Here we look at 6 crystals that contain sulfur. Their effective hole mass, band gap, elastic constant C44 and minimum optical phonon frequency were calculated with PBEsol in VASP and are given in the table.

| crystal | hole mass (mₑ) | band gap (eV) | C44 (GPa) | min. optical phonon at Γ (cm⁻¹) |
|---|---|---|---|---|
| ZnInPS (R3m) | 0.20 | 0.7 | 27.2 | 60 |
| Zn5SeS4 (R3m) | 0.39 | 1.6 | 28.0 | 42 |
| BaLi2S2 (P-3m1) | 0.66 | 2.7 | 32.1 | 128 |
| Au3AsS3 (R3c) | 0.75 | 1.2 | 13.7 | 29 |
| AgGaS2 (P3m1) | 0.53 | 0.7 | 17.2 | 60 |
| Li3TaS4 (P-43m) | 1.97 | 3.2 | 3.4 | 87 |

On the whole, the effective hole mass goes up with the band gap: where the band gap is larger, the effective hole mass tends to be larger too. The tendency does not hold everywhere. Compare Zn5SeS4 and Au3AsS3: the band gap is 1.6 eV for Zn5SeS4 and 1.2 eV for Au3AsS3, while the effective hole mass is 0.39 mₑ for Zn5SeS4 and 0.75 mₑ for Au3AsS3, so the effective hole mass of Zn5SeS4 is smaller.